## Point defects in crystals that contain aluminium: maximum shift of a host atom and defect formation energy

What follows is a table of maximum shift of a host atom and defect formation energy for 10 point defects in crystals that contain aluminium, all of it calculated with PET-OMat-S+D3(BJ) in UPET.

```
crystal     crystal structure                                               defect  max. shift of a host atom (Å)  defect formation energy (eV)
Al2GaInO6                  R3                  Al-on-In antisite, cell of 40 atoms                            0.2                        -3.442
Al2TeSe                   R3m                  Se-on-Te antisite, cell of 52 atoms                            0.1                        -0.872
AlGaIn2As4               Pmm2                  Al-on-Ga antisite, cell of 32 atoms                            0.0                        -0.240
AlGa5As6                   R3    Al-on-As antisite (site 4 of 4), cell of 24 atoms                            0.1                         2.650
Al4GaP5                  Imm2    Ga-on-P antisite (next to 4 Al), cell of 30 atoms                            0.2                         3.610
Sc4AlN5                  C2/m  N vacancy (next to 2 Al and 4 Sc), cell of 29 atoms                            0.1                         3.784
AlAs              zinc blende                    As interstitial, cell of 55 atoms                            1.9                         4.328
Al5AsP4                   R3m           Al vacancy (site 3 of 5), cell of 29 atoms                            0.3                         5.115
Sc3AlN4                 P-43m                    Ar interstitial, cell of 33 atoms                            1.8                         5.218
AlInO3               P6_3/mmc                    In interstitial, cell of 31 atoms                            1.2                         6.350
```

I see a general tendency for the defect formation energy to be higher when the maximum shift of a host atom is larger. It is a tendency, not a law. The Al-on-In antisite in Al2GaInO6 and the Al-on-As antisite in AlGa5As6 break the pattern. With 0.2 Å, the Al-on-In antisite in Al2GaInO6 has the larger maximum shift of a host atom (against 0.1 Å for the Al-on-As antisite in AlGa5As6), while its defect formation energy of -3.442 eV is lower than the 2.650 eV of the Al-on-As antisite in AlGa5As6. On average, the defect formation energy is 0.644 eV for the 4 crystals that contain gallium and 3.987 eV for the rest. Of all the crystals in the table, the In interstitial in AlInO3 has the highest defect formation energy, 6.350 eV. The lowest defect formation energy, -3.442 eV, belongs to the Al-on-In antisite in Al2GaInO6.